Calculated minimum direct gap and ionisation energy for films that contain sulfur

The table below lists the minimum direct gap and ionisation energy of 10 films that contain sulfur, calculated with SCAN in VASP. The geometries used were taken from prior relaxations with PBE.

| crystal | crystal structure | film | minimum direct gap (eV) | ionisation energy (eV) |
|---|---|---|---|---|
| Ge4SnTe4S(11-20) | R3m | 8.4 Å | 1.00 | 4.91 |
| Sn2SeS(100) | Pmn2_1 | 8.2 Å | 1.21 | 5.26 |
| In2SeS(100) | Pmn2_1 | 6.1 Å | 0.89 | 5.58 |
| BeCd2Se2S(010) | Imm2 | 18.4 Å | 1.57 | 5.66 |
| CsCSN(100) | – | 8 Å, S at the surface | 4.70 | 5.67 |
| AlCuS2(110) | I-42d | 9.4 Å | 1.94 | 5.70 |
| Cd5Te4S(11-20) | R3m | 4.6 Å | 2.21 | 5.72 |
| Li2ScBiS4(010) | C2/m | 7.6 Å | 2.60 | 5.87 |
| MgZnSeS(11-20) | P3m1 | 6.1 Å | 3.13 | 6.30 |
| CdS(11-20) | wurtzite | 10.5 Å | 2.07 | 6.35 |

A higher ionisation energy mostly went together with a larger minimum direct gap. The trend did not hold for CdS(11-20) compared with CsCSN(100). Although CdS(11-20) had the higher ionisation energy (6.35 eV versus 5.67 eV), its minimum direct gap (2.07 eV) was smaller than that of CsCSN(100) (4.70 eV).

The minimum direct gap was largest for CsCSN(100) (4.70 eV) and smallest for In2SeS(100) (0.89 eV). The ionisation energy of CsCSN(100) (5.67 eV) was close to that of AlCuS2(110) (5.70 eV), while the minimum direct gap differed markedly, at 4.70 eV and 1.94 eV.